Below you will find Fermi velocity and density of states near the Fermi level of 7 crystals with the rock-salt structure. The numbers come from WC calculations run in Elk 10.4.9. We did not relax the structures in this step. That had already been done with PBE. The mean atomic mass column is worked out from the formula and is not an output of the calculations.

```
crystal  mean Fermi velocity (×10⁵ m/s)  DOS within 0.2 eV of the Fermi level (states/eV per atom)  mean atomic mass (u)
TiN                                7.08                                                      0.421                 30.94
MoC                                5.83                                                      0.640                 53.98
NbP                                6.65                                                      0.755                 61.94
CrN                                2.15                                                      1.259                 33.00
ScSe                               6.29                                                      0.638                 61.96
NiC                                5.03                                                      0.672                 35.35
NbC                                8.03                                                      0.371                 52.46
```

In most cases a higher density of states near the Fermi level goes along with a lower Fermi velocity. NbP and MoC are a case where it does not hold. NbP has 0.755 states/eV per atom for density of states near the Fermi level and MoC has 0.640 states/eV per atom, yet the Fermi velocity of NbP is higher, at 6.65 ×10⁵ m/s against 5.83 ×10⁵ m/s.